Lattice parameter b, density and lattice parameter a for a set of crystals of space group P-1 that contain silver

This table lists the lattice parameter b, density and lattice parameter a of 6 crystals of space group P-1 that contain silver, which I calculated with PBEsol in GPAW 26.7.0. The column with the mean atomic mass comes from the formulas, not from the calculations.

\begin{tabular}{lrrrr}
\hline
crystal & b (Å) & density (g/cm³) & mean atomic mass (u) & a (Å) \\
\hline
AgGeF6 & 5.179 & 4.579 & 36.8 & 4.96 \\
AgSnF6 & 5.315 & 4.700 & 42.6 & 5.22 \\
Ag4TeO5 & 6.251 & 7.672 & 63.9 & 6.03 \\
Hf4ZnAl4Ga2Ag & 5.204 & 9.348 & 94.5 & 5.19 \\
Hf4ZnAl2Ga4Ag & 5.195 & 10.110 & 101.7 & 5.16 \\
Hf4ZnAlGa5Ag & 5.186 & 10.480 & 105.2 & 5.17 \\
\hline
\end{tabular}

- The lattice parameter a ranges from 4.96 Å for AgGeF6 up to 6.03 Å for Ag4TeO5.
- On the whole, a larger lattice parameter a goes with a larger lattice parameter b in this table.
- Compare Hf4ZnAlGa5Ag with Hf4ZnAl2Ga4Ag. With 5.17 Å against 5.16 Å, Hf4ZnAlGa5Ag has a larger lattice parameter a, yet its lattice parameter b of 5.186 Å is smaller than the 5.195 Å of Hf4ZnAl2Ga4Ag.